Table of formation energy and Young's modulus for crystals that contain lead

Each of the 14 crystals that contain lead in the table was calculated with MACE-MPA-0 in MACE, and the rows give the resulting formation energy and Young's modulus.

```
crystal                    formation energy (eV/atom)  Young's modulus (GPa)
Ba2Zr4SnPbO12 (Amm2)                            -2.98                  148.1
HfTiPb2O6 (P4/mmm)                              -2.56                  221.8
PbZrO3 (cubic perovskite)                       -2.54                  191.6
Sr2TiPbO6 (P4/mmm)                              -2.49                  186.4
BaNb2PbO6 (P4mm)                                -2.48                  154.7
BaTiSnPbO6 (Imm2)                               -2.37                   86.5
PbSbPO6 (P312)                                  -1.73                  133.0
Pb2SeS (Pmmn)                                   -0.56                   57.8
Ti5NiSiPbB (Pm)                                 -0.43                  175.2
ZnPb3Se4 (Pm-3m)                                -0.43                   56.1
Nb6SnPb (Pm-3)                                  -0.06                  167.3
Li6FePb2 (P-62m)                                 0.02                   23.5
Si2Ge3Pb (C222)                                  0.17                   60.6
CaHf2Pb2 (P4/nmm)                                0.19                   40.9
```

- The highest formation energy in this set belongs to CaHf2Pb2 (0.19 eV/atom) and the lowest to Ba2Zr4SnPbO12 (-2.98 eV/atom).
- As a rule, where the formation energy is higher, the Young's modulus is lower.
- Compare Nb6SnPb with BaTiSnPbO6: although Nb6SnPb has the higher formation energy, -0.06 eV/atom as opposed to -2.37 eV/atom, its Young's modulus (167.3 GPa) is higher than that of BaTiSnPbO6 (86.5 GPa).
- Splitting the table into the 7 crystals that contain oxygen and the rest gives mean formation energy values of -2.45 eV/atom and -0.16 eV/atom.